In a series of VASP 6.6.1 calculations with optPBE-vdW, the distance to the site's neighbours and change in volume per atom were determined for 8 point defects in crystals that contain tellurium, and the table summarizes the outcome.

```
crystal      crystal structure                      defect  mean distance to neighbours (Å)  change in volume (%)
WMo2Te4Se2               P-6m2  Sb-doped, cell of 36 atoms                             2.77                   3.1
HfCu2Te3                  C2/m  Zn-doped, cell of 24 atoms                             2.88                   0.8
Bi3Te2S                  P-3m1  Se-doped, cell of 48 atoms                             2.94                  −0.5
CuAgHgGeTe4                I-4  Sb-doped, cell of 32 atoms                             2.90                   1.8
In3Te4                    R-3m  Ga-doped, cell of 28 atoms                             3.03                  −1.1
Sn2Sb2Te4S               P-3m1  Br-doped, cell of 36 atoms                             3.27                   0.6
Ga3CuAs2Te2              P-4m2  Bi-doped, cell of 32 atoms                             2.72                   2.1
Hf5Te4                    I4/m   I-doped, cell of 27 atoms                             3.02                   0.0
```

On the whole, the distance to the site's neighbours is smaller where the change in volume per atom is larger, even if not every pair of crystals follows this pattern. One pair that departs from this trend is Br-doped Sn2Sb2Te4S and Se-doped Bi3Te2S. Although the change in volume per atom of Br-doped Sn2Sb2Te4S is larger (0.6 % compared with −0.5 %), its distance to the site's neighbours of 3.27 Å is larger than the 2.94 Å found for Se-doped Bi3Te2S. Within the table, Sb-doped WMo2Te4Se2 has the largest change in volume per atom, at 3.1 %, while Ga-doped In3Te4 has the smallest, at −1.1 %.